For 19 films that contain aluminium, the band gap and surface energy given here come from PBEsol calculations run in Quantum ESPRESSO 7.5.

| crystal | crystal structure | film | band gap (eV) | surface energy (J/m²) |
|---|---|---|---|---|
| Al2Ga2SbAsP2(010) | Cm | 10.0 Å | 0.605 | 0.703 |
| Al4GaP5(100) | Imm2 | 7.7 Å | 1.303 | 0.973 |
| LaAl3Cu(100) | I4mm | 4.3 Å | 0.000 | 1.433 |
| ScAlTeC(11-20) | R3m | 15.2 Å | 0.466 | 0.597 |
| CaAlInO4(11-20) | R3m | 8.5 Å | 1.967 | 0.728 |
| ScAlCu2O4(010) | C2/m | 7.6 Å | 1.932 | 1.071 |
| Al6Co(100) | I4/mmm | 7.0 Å | 0.000 | 1.595 |
| TiAlN2(11-20) | P3m1 | 7.9 Å | 0.000 | 1.791 |
| AlNiCu2(110) | F-43m | 4.0 Å | 0.000 | 1.792 |
| MnAlGe(100) | P4/nmm | 9.6 Å | 0.000 | 1.630 |
| MgAl4(010) | P-1 | 18.8 Å | 0.000 | 1.003 |
| HfAlPd(110) | half-Heusler | 10.9 Å | 0.000 | 1.694 |
| AlCd(10-10) | R-3m | 6.0 Å | 0.000 | 0.732 |
| Al2CoAg(110) | P4/mmm | 4.0 Å | 0.000 | 1.685 |
| Al3Ga2P4N(010) | Cm | 5.6 Å | 0.626 | 0.996 |
| AlGa2AsP2(11-20) | P3m1 | 5.9 Å | 0.294 | 0.896 |
| Al3GaSb4(11-20) | R3m | 10.9 Å | 0.429 | 0.621 |
| AlRe2B2(110) | Cmmm | 8.8 Å | 0.000 | 3.105 |
| Al2Ga2InP5(11-20) | R3m | 3.9 Å | 1.933 | 0.692 |

The surface energy ranges from 0.597 J/m² for ScAlTeC(11-20) to 3.105 J/m² for AlRe2B2(110). Where the surface energy is higher, the band gap is mostly smaller. ScAlCu2O4(010) and AlCd(10-10) go against this tendency: ScAlCu2O4(010) has the higher surface energy (1.071 J/m² against 0.732 J/m²), yet its band gap is larger (1.932 eV against 0.000 eV). Al4GaP5(100) and Al3GaSb4(11-20) likewise break the trend. The surface energy of Al4GaP5(100) is higher, at 0.973 J/m² compared with 0.621 J/m², whereas its band gap is larger: 1.303 eV against 0.429 eV for Al3GaSb4(11-20). Similar surface energies (0.728 J/m² for CaAlInO4(11-20), 0.732 J/m² for AlCd(10-10)) come here with clearly different band gaps, 1.967 eV and 0.000 eV.